# Results for crystals that contain iridium: formation energy and density of states near the Fermi level

For 16 crystals that contain iridium, the formation energy and density of states near the Fermi level were calculated in SIESTA at the PBE level and are listed in the table. Mean atomic masses come directly from the formulas, not from the calculations.

```
crystal	formation energy (eV/atom)	DOS within 0.2 eV of the Fermi level (states/eV per atom)	mean atomic mass (u)
Al6CuIr (P-6m2)	-0.31	0.3	52
RhIrO4 (Cmmm)	-0.88	0.5	60
NiIrSi2 (Pmc2_1)	-0.57	0.3	77
NiPdIr2Si4 (Pm)	-0.60	0.3	83
Mn3AuIrMo3 (Pm)	0.09	1.1	105
PtIrSi2 (Pmn2_1)	-0.70	0.1	111
NiIrRu2 (Pmm2)	0.05	1.3	113
KInIr (half-Heusler)	0.64	0.8	115
NiIrRu (P3m1)	0.07	1.4	117
La2Ga3Ir2Sb3 (Cm)	-0.57	0.4	124
CoIr (NiAs type)	0.04	1.4	126
ScIr2 (cubic Laves)	-0.72	0.6	143
GaIr2Sb (P-6m2)	-0.10	0.4	144
IrMo (CsCl type)	0.30	2.0	144
IrTe2 (CdI2 type)	-0.08	0.7	149
CuIr2 (I4/mcm)	0.41	1.5	149
```

Crystals with a higher formation energy mostly have a higher density of states near the Fermi level as well. Al6CuIr goes against this tendency. Its formation energy is higher than that of ScIr2 (-0.31 eV/atom against -0.72 eV/atom), yet its density of states near the Fermi level is lower (0.3 states/eV per atom against 0.6 states/eV per atom). The same happens for NiIrSi2 compared with RhIrO4. With -0.57 eV/atom against -0.88 eV/atom, NiIrSi2 has the higher formation energy of the two, while its density of states near the Fermi level (0.3 states/eV per atom) is lower than that of RhIrO4 (0.5 states/eV per atom). The highest formation energy in the table belongs to KInIr (0.64 eV/atom), the lowest to RhIrO4 (-0.88 eV/atom). Averaged over the 3 crystals that contain silicon, the formation energy is -0.62 eV/atom. For the rest it is -0.08 eV/atom.